The mean nearest-neighbour distance, formation energy and density in the following table were computed in SIESTA with LDA, for 10 crystals that contain tin. With LDA, the volumes tend to come out a little smaller than measured ones, which makes the densities slightly too high.

```
crystal	structure	mean nearest-neighbour distance (Å)	formation energy (eV/atom)	density (g/cm³)
Mg2In2HgSn	Pm	3.02	-0.153	7.463
Sn3Pb4Se7	R-3m	3.00	-0.543	7.537
LiMgAuSn	F-43m	2.83	-0.463	8.271
ScGe4Sn3	Pm-3m	2.83	-0.007	6.364
VGaSn2	R3m	2.78	0.259	7.399
MgSnSb2	R3m	2.77	-0.046	4.747
Mo2Sn2Se7S	P3m1	2.62	-0.326	6.508
Ag4SnSe2S2	P-42_1m	2.54	-0.037	6.540
Si5Sn3	R3m	2.43	0.130	4.152
TiTaSn2O6	Pmm2	2.04	-2.592	7.537
```

Of all the crystals here, LiMgAuSn has the highest density (8.271 g/cm³), while Si5Sn3 has the lowest (4.152 g/cm³). On the whole, the density tends to be lower where the formation energy is higher. Compare VGaSn2 and MgSnSb2: the formation energy is higher for VGaSn2 (0.259 eV/atom, against -0.046 eV/atom), but the density is higher (7.399 g/cm³, against 4.747 g/cm³).